Calculated defect formation energy and density of states near the Fermi level for point defects in crystals that contain tellurium

Each row of the table is one of 7 point defects in crystals that contain tellurium. The columns hold defect formation energy and density of states near the Fermi level, and these were computed in Quantum ESPRESSO with PBE+D3(BJ).

```
crystal     crystal structure                                            defect  defect formation energy (eV)  DOS within 0.4 eV of the Fermi level (states/eV per atom)
As2TeC2                 P-3m1                       C vacancy, cell of 34 atoms                        -1.370                                                       0.23
BiSb3Te6                   Cm                 Sb interstitial, cell of 31 atoms                         1.534                                                       0.28
InSbTe3                   R3m                 Sb interstitial, cell of 36 atoms                         1.672                                                       0.33
In3Te4                   R-3m                 Te interstitial, cell of 29 atoms                         1.748                                                       0.34
Hg2Sb2Te5               P-3m1       Te vacancy (next to 3 Sb), cell of 35 atoms                         1.277                                                       0.38
Sn2TeS3                  P3m1  Sn-on-S antisite (site 2 of 3), cell of 24 atoms                         0.974                                                       0.41
CdGe2SnTe2                R3m       Te vacancy (next to 3 Sn), cell of 23 atoms                         0.958                                                       0.46
```

The Te vacancy in CdGe2SnTe2 has the highest density of states near the Fermi level in the table, 0.46 states/eV per atom. At the other end, the C vacancy in As2TeC2 has the lowest density of states near the Fermi level, 0.23 states/eV per atom. Put the density of states near the Fermi level column next to the defect formation energy column and no pattern appears. In this set there is no clear link between them.

These defect energies are for neutral defects. The atoms that are added or removed are exchanged with the pure elements.